The mean nearest-neighbour distance and density of 18 crystals of space group R-3 that contain aluminium were obtained from MACE-MPA-0 calculations run in MACE 0.3.16, and the results are tabulated here. The mean atomic mass was taken from the formula and was not calculated.

| crystal | mean nearest-neighbour distance (Å) | mean atomic mass (u) | density (g/cm³) |
|---|---|---|---|
| AlGaSe3 | 2.49 | 66.72 | 5.04 |
| AlGa8Ni6 | 2.44 | 62.46 | 7.34 |
| La2AlRuO6 | 2.03 | 50.19 | 6.96 |
| La4AlGa3O12 | 2.06 | 49.19 | 6.87 |
| AlIn3O6 | 2.05 | 46.74 | 6.44 |
| La2ScAlO6 | 2.04 | 44.58 | 6.04 |
| TiTaAl10 | 2.74 | 41.55 | 4.37 |
| AlGaS3 | 2.39 | 38.58 | 3.51 |
| AlInO3 | 1.95 | 37.96 | 5.83 |
| Al10CoMo | 2.68 | 35.39 | 3.98 |
| LuAl3O6 | 1.92 | 35.19 | 5.92 |
| BaTiAl2O6 | 1.98 | 33.52 | 3.99 |
| AlGa3O6 | 1.92 | 33.21 | 5.71 |
| Sc2AlRuO6 | 1.96 | 31.40 | 4.86 |
| Al3InO6 | 1.91 | 29.18 | 4.95 |
| AlGaF6 | 1.84 | 26.34 | 3.66 |
| AlInB2O6 | 1.52 | 25.94 | 4.57 |
| VAlO3 | 1.91 | 25.18 | 4.34 |

The largest mean nearest-neighbour distance in the table, 2.74 Å, was found for TiTaAl10. The smallest, 1.52 Å, was found for AlInB2O6. The mean atomic mass tended to follow the mean nearest-neighbour distance. Crystals whose mean nearest-neighbour distance was larger generally showed a higher mean atomic mass. The tendency did not hold for Al10CoMo and La2AlRuO6. Al10CoMo had a mean nearest-neighbour distance of 2.68 Å and a mean atomic mass of 35.39 u, while La2AlRuO6 had 2.03 Å and 50.19 u, so the larger mean nearest-neighbour distance came with the lower mean atomic mass.